Band gaps of crystals that contain cadmium from calculation

Using Quantum ESPRESSO 7.5 with LDA, the band gaps were calculated for 10 crystals that contain cadmium, and the table below presents them side by side. Before these calculations, the crystal structures had been relaxed with a different method, namely r2SCAN. The mean atomic mass given in the table is not a result of the calculations but follows directly from the chemical formula.

| crystal | band gap (eV) | mean atomic mass (u) |
|---|---|---|
| Cd2Pb3Te5 (C2/m) | 0.0 | 148 |
| HgCdTe2 (P3m1) | 0.0 | 142 |
| Zn2CdHg3Se6 (P3m1) | 0.0 | 110 |
| Cd2AsI (P-6m2) | 0.0 | 107 |
| CdPbS2 (P3m1) | 1.1 | 96 |
| Ca3Cd8 (Im-3m) | 0.0 | 93 |
| MgBe4CdTe6 (P3) | 2.0 | 78 |
| Zn2Cd2Se3S (Pm) | 0.6 | 78 |
| Al4CdAs4S (R3m) | 1.3 | 55 |
| CdTiO3 (R-3) | 2.9 | 42 |

On the whole, the band gap and the mean atomic mass move in opposite directions: where the band gap is larger, the mean atomic mass is mostly lower, with some exceptions. A counterexample is provided by CdPbS2, whose band gap of 1.1 eV is larger than the 0.0 eV of Ca3Cd8, while its mean atomic mass (96 u) is nevertheless higher than the 93 u of Ca3Cd8.

As a rule, band gaps obtained with LDA come out smaller than measured values.